### Computed Poisson's ratio, shear modulus and bulk modulus for crystals that contain tungsten

Below are 10 crystals that contain tungsten with their Poisson's ratio, shear modulus and bulk modulus, each calculated with SevenNet-l3i5 using SevenNet 0.13.0.

```
crystal     structure  Poisson's ratio  shear modulus (GPa)  bulk modulus (GPa)
Ta3W3C2N           P3            0.358                 77.1                 246
TaW3Si6Ge2       C2/m            0.314                 90.9                 213
TaWMo2As4        Pmm2            0.321                 53.1                 131
VWGe             I4mm            0.384                 43.2                 172
Ta2Co9W         P-3m1            0.329                104.2                 270
TiWN              R3m            0.386                 58.5                 236
TiWO5          Pmn2_1            0.335                 53.5                 144
CrWSi4           C2/m            0.326                 82.5                 209
ZrWO4              Pc            0.353                 66.9                 206
RuWO5            Amm2            0.333                 66.5                 177
```

At 104.2 GPa, the shear modulus of Ta2Co9W is the highest in the table. The lowest shear modulus belongs to VWGe, with 43.2 GPa. As a rule, the shear modulus is higher where the bulk modulus is higher, with some exceptions.

Ta3W3C2N runs against this trend. Its bulk modulus is higher than that of TaW3Si6Ge2 (246 GPa against 213 GPa), yet its shear modulus is lower (77.1 GPa against 90.9 GPa). Averaged over the 4 crystals that contain tantalum, the shear modulus is 81.3 GPa. The remaining crystals average 61.9 GPa.